The volume per atom and density of crystals of space group P3m1

Here we compare 8 crystals of space group P3m1. For each, the table gives the volume per atom and density. These were calculated with PBEsol, using ABINIT.

```
crystal  volume per atom (Å³)  density (g/cm³)
SiGe2                  21.786              4.4
Si2Ge                  20.841              3.4
GaInAsN                18.861              6.0
Si11C                  18.419              2.4
CaAlSiH                16.760              2.4
InBPN                  13.726              5.2
GeSiC2                 11.115              4.7
SiC                    10.316              3.2
```

Of all crystals in the table, SiGe2 has the largest volume per atom, at 21.786 Å³. The smallest volume per atom belongs to SiC, at 10.316 Å³. The density does not follow the volume per atom in any clear way. Neither rises nor falls with the other. The density of a crystal follows from two numbers. One is the mean atomic mass, in u. The other is the volume per atom, in Å³. Their ratio, times 1.6605, gives g/cm³. Among the crystals that contain carbon, 3 in all, the mean volume per atom is 13.283 Å³. Among the remaining ones it is 18.395 Å³.